# Density and mean nearest-neighbour distance of crystals of three elements

We calculated the density and mean nearest-neighbour distance of 16 crystals of three elements with SevenNet-l3i5 in SevenNet 0.13.0. The table gives the values. No calculation was needed for the mean atomic mass, which followed from the formula.

\begin{tabular}{lrrrr}
\hline
crystal & structure & mean atomic mass (u) & density (g/cm³) & mean nearest-neighbour distance (Å) \\
\hline
AlB2N3 & Cmc2\_1 & 15.1 & 3.444 & 1.616 \\
VWO5 & Pmma & 45.0 & 6.096 & 1.906 \\
SiSnC2 & Cm & 42.7 & 5.434 & 1.972 \\
LaNbO4 & Cmmm & 49.3 & 5.383 & 2.078 \\
Mg4Zn3O7 & C2/m & 29.0 & 4.859 & 2.125 \\
TaNb3N4 & R-3m & 64.5 & 9.743 & 2.198 \\
CoNi2Si6 & I4/mmm & 38.3 & 4.856 & 2.325 \\
In3As2N & Imm2 & 84.7 & 5.912 & 2.360 \\
NiWSe4 & P2/c & 93.1 & 8.035 & 2.435 \\
AlInP2 & Pmc2\_1 & 50.9 & 3.579 & 2.436 \\
Gd2SeO2 & P-3m1 & 85.1 & 7.720 & 2.467 \\
Al5GaAs6 & Pm & 54.5 & 3.827 & 2.484 \\
LaPd2Ge2 & I4/mmm & 99.4 & 8.307 & 2.710 \\
Cr3Te2Se & P-6m2 & 81.7 & 6.135 & 2.781 \\
MgRuSn4 & I4/mcm & 100.0 & 7.466 & 2.861 \\
NdPdBi & half-Heusler & 153.2 & 9.429 & 2.973 \\
\hline
\end{tabular}

In this set, the density was highest for TaNb3N4, with 9.743 g/cm³, and lowest for AlB2N3, with 3.444 g/cm³. A higher density tended to go with a higher mean atomic mass in this set. Comparing TaNb3N4 with MgRuSn4 went against the tendency: the density of TaNb3N4 was higher (9.743 g/cm³ against 7.466 g/cm³), yet its mean atomic mass was lower (64.5 u against 100.0 u). Since density is mean atomic mass over volume per atom, the larger volume per atom of MgRuSn4 (22.25 Å³, compared with 10.99 Å³ for TaNb3N4) made it the less dense of the two despite its heavier atoms.